## Films with (001) faces that contain carbon: density of states near the Fermi level and mean nearest-neighbour distance

The table that follows gathers 10 films with (001) faces that contain carbon together with their density of states near the Fermi level and mean nearest-neighbour distance. The values are not measured but calculated, with PBE as implemented in VASP 6.6.1.

\begin{tabular}{lrrrr}
\hline
crystal & crystal structure & film & DOS within 0.2 eV of the Fermi level (states/eV per atom) & mean nearest-neighbour distance (Å) \\
\hline
La2BC3(001) & – & 13 Å, B at the surface & 0.4 & 1.76 \\
La2SiC3(001) & – & 13 Å, Si at the surface & 0.4 & 1.89 \\
WMoC(001) & P2\_1/c & 6.1 Å & 0.7 & 2.08 \\
Ti2Nb3C5(001) & – & 11 Å, Ti at the surface & 0.4 & 2.15 \\
TiTa2C3(001) & Immm & 14.1 Å & 0.3 & 2.17 \\
NbC(001) & rock salt & 13.4 Å & 0.3 & 2.18 \\
ZrNbC2(001) & – & 9 Å, Nb at the surface & 0.2 & 2.18 \\
HfTa2C3(001) & – & 10 Å, Ta at the surface & 0.4 & 2.21 \\
HfC(001) & rock salt & 9.3 Å & 0.1 & 2.27 \\
ZrC(001) & – & 9 Å, Zr at the surface & 0.2 & 2.30 \\
\hline
\end{tabular}

I find that mean nearest-neighbour distance and density of states near the Fermi level tend to move in opposite directions: where the mean nearest-neighbour distance is larger, the density of states near the Fermi level is usually lower. A counterexample: HfTa2C3(001) (mean nearest-neighbour distance 2.21 Å, density of states near the Fermi level 0.4 states/eV per atom) and TiTa2C3(001) (mean nearest-neighbour distance 2.17 Å, density of states near the Fermi level 0.3 states/eV per atom). The mean nearest-neighbour distance of HfTa2C3(001) is larger, yet its density of states near the Fermi level is higher. The mean nearest-neighbour distance ranges from 1.76 Å for La2BC3(001) to 2.30 Å for ZrC(001).